## Calculated values: elastic constant C33, elastic constant C12 and volume per atom of crystals that contain tin

For 12 crystals that contain tin, the elastic constant C33, elastic constant C12 and volume per atom were computed with PET-OMat-S using UPET 0.3.1, and the results are given in the table. As a quantity determined by the formula, the mean atomic mass is not among the calculated results.

| crystal | C33 (GPa) | C12 (GPa) | volume per atom (Å³) | mean atomic mass (u) |
|---|---|---|---|---|
| Si4GeSn3C8 (R3m) | 383.28 | 78.10 | 12.855 | 39.82 |
| Ti2Fe4SnC (R-3m) | 314.62 | 111.08 | 12.195 | 56.23 |
| Si2GeSnC2 (P3m1) | 257.93 | 62.45 | 15.772 | 45.26 |
| PtSnPb4C4 (P3m1) | 191.27 | 41.02 | 20.203 | 119.06 |
| Ni2CuSn (P-6m2) | 185.65 | 125.64 | 15.323 | 74.91 |
| Mg2SiSnN4 (I-4) | 178.83 | 89.51 | 12.519 | 31.43 |
| Si6SnC (R3m) | 175.90 | 61.83 | 19.006 | 37.40 |
| Ti2AlSn (P6_3/mmc) | 157.76 | 130.49 | 18.686 | 60.36 |
| Si4Ge4SnC (R3m) | 153.48 | 48.05 | 20.815 | 53.36 |
| ScNbSn4 (I422) | 120.56 | 65.20 | 24.035 | 102.12 |
| Sr2SnBiP2 (P4mm) | 92.28 | 39.48 | 30.190 | 94.15 |
| InCuSn (I4mm) | 74.51 | 39.23 | 21.335 | 99.03 |

In most cases, a crystal with a larger volume per atom than another has the lower elastic constant C33 of the two. Against this tendency, the elastic constant C33 of Si2GeSnC2 is higher than that of Mg2SiSnN4, 257.93 GPa as opposed to 178.83 GPa, even though Si2GeSnC2 has the larger volume per atom of the two (15.772 Å³ as opposed to 12.519 Å³).